# Lattice parameter b, density and lattice parameter a of crystals of space group C222 that contain arsenic from calculation

The following table gives calculated values of lattice parameter b, density and lattice parameter a for 6 crystals of space group C222 that contain arsenic. The calculations were carried out in MACE 0.3.16 at the MACE-MPA-0+D3(BJ) level. Unlike the other columns, the mean atomic mass was not calculated but derived from the formula of each crystal. These results say nothing about whether all of the crystals can be made, and some of them have so far existed only on paper.

\begin{tabular}{lrrrr}
\hline
crystal & b (Å) & mean atomic mass (u) & density (g/cm³) & a (Å) \\
\hline
AlGa5As6 & 17.022 & 68.76 & 4.999 & 5.67 \\
Al2Ga3InAs6 & 17.265 & 68.96 & 4.820 & 5.75 \\
Al2InAs3 & 17.408 & 65.59 & 4.447 & 5.81 \\
AlGa3In2As6 & 17.435 & 76.28 & 5.116 & 5.82 \\
Ga2InAs3 & 17.456 & 79.84 & 5.338 & 5.83 \\
Al6Sb4AsP & 17.839 & 62.90 & 4.008 & 5.92 \\
\hline
\end{tabular}

The calculated lattice parameter a reaches its largest value for Al6Sb4AsP, namely 5.92 Å, and its smallest for AlGa5As6, namely 5.67 Å. The ranking by lattice parameter a and the ranking by lattice parameter b coincide for every crystal in the table.